**Density of states near the Fermi level and maximum atomic spin moment in point defects in crystals that contain cobalt**

This entry lists 12 point defects in crystals that contain cobalt together with their density of states near the Fermi level and maximum atomic spin moment, which I obtained from PBE calculations in GPAW 26.7.0.

| crystal | crystal structure | defect | DOS within 0.4 eV of the Fermi level (states/eV per atom) | max. spin moment of an atom (μB) |
|---|---|---|---|---|
| MnCo2Ge | Heusler | 6.25% Ni | 0.417 | 3.049 |
| Al6Co5Ru | P4/mmm | Al-on-Co antisite (site 2 of 3), cell of 24 atoms | 0.464 | 0.189 |
| CoSe2 | Pa-3 | 6.25% Cl | 0.554 | 0.919 |
| Al3FeCo4 | Im-3m | Co-on-Al antisite, cell of 32 atoms | 0.575 | 2.665 |
| Co2Cu2SbAs | P4mm | Cu vacancy (next to 4 As, 4 Co and 1 Sb), cell of 23 atoms | 0.682 | 0.146 |
| Co2Ag | CdI2 type | 5.56% Au | 0.890 | 1.804 |
| Zr2FeCo3 | R-3m | 25% Na | 1.071 | 2.199 |
| CoNiSi | half-Heusler | Ni-on-Co antisite, cell of 24 atoms | 1.203 | 1.298 |
| Co3Ir | P6_3/mmc | Cu-doped, cell of 24 atoms | 1.248 | 1.648 |
| ScTiCo4 | F-43m | Ta-doped, cell of 24 atoms | 1.305 | 0.885 |
| TaNbCo4 | F-43m | Mn-doped, cell of 24 atoms | 1.468 | 1.615 |
| NbCo2 | cubic Laves | Zr-doped, cell of 24 atoms | 1.546 | 0.339 |

In this set the density of states near the Fermi level does not follow the maximum atomic spin moment in any clear way. MnCo2Ge with 6.25% Ni has the largest maximum atomic spin moment in the table, 3.049 μB, and the Cu vacancy in Co2Cu2SbAs the smallest, 0.146 μB.